## Calculated density and lattice parameter a, crystals of space group P-43m

This table holds density and lattice parameter a of 12 crystals of space group P-43m. None of it is measured. I calculated everything with MS-PBEl in VASP 6.6.1. The mean atomic mass column comes straight from the formula.

| crystal | density (g/cm³) | mean atomic mass (u) | a (Å) |
|---|---|---|---|
| Mg3Cd5Si4 | 4.773 | 62.28 | 6.38 |
| Ga4Sb3P | 5.262 | 84.39 | 5.97 |
| In7CuAu4 | 10.197 | 137.93 | 6.46 |
| ZnCd3Se4 | 5.353 | 89.81 | 6.06 |
| Ga4SbP3 | 4.529 | 61.70 | 5.66 |
| In7Au4Sn | 10.036 | 142.53 | 6.57 |
| In7Au4Sb | 9.931 | 142.78 | 6.59 |
| MgCd7Si4 | 5.828 | 76.96 | 6.41 |
| ZnCd3S4 | 4.505 | 66.36 | 5.81 |
| ZnCd3Te4 | 5.614 | 114.13 | 6.46 |
| In7Au4Pd | 10.364 | 141.50 | 6.48 |
| Mg7CdSi4 | 2.537 | 32.91 | 6.37 |

In7Au4Sb has the largest lattice parameter a in the table, 6.59 Å. Ga4SbP3 has the smallest, 5.66 Å. Where the lattice parameter a is larger, the mean atomic mass is mostly higher as well.

One exception: Mg3Cd5Si4 has a larger lattice parameter a than Ga4Sb3P, 6.38 Å against 5.97 Å, but its mean atomic mass is lower, 62.28 u against 84.39 u. A further case is Mg7CdSi4 and ZnCd3S4. Mg7CdSi4 has a larger lattice parameter a than ZnCd3S4 (6.37 Å vs. 5.81 Å), while its mean atomic mass is lower (32.91 u vs. 66.36 u). The lattice parameter a increases steadily along ZnCd3S4 5.81 Å, ZnCd3Se4 6.06 Å, ZnCd3Te4 6.46 Å, where only one element changes, down its group.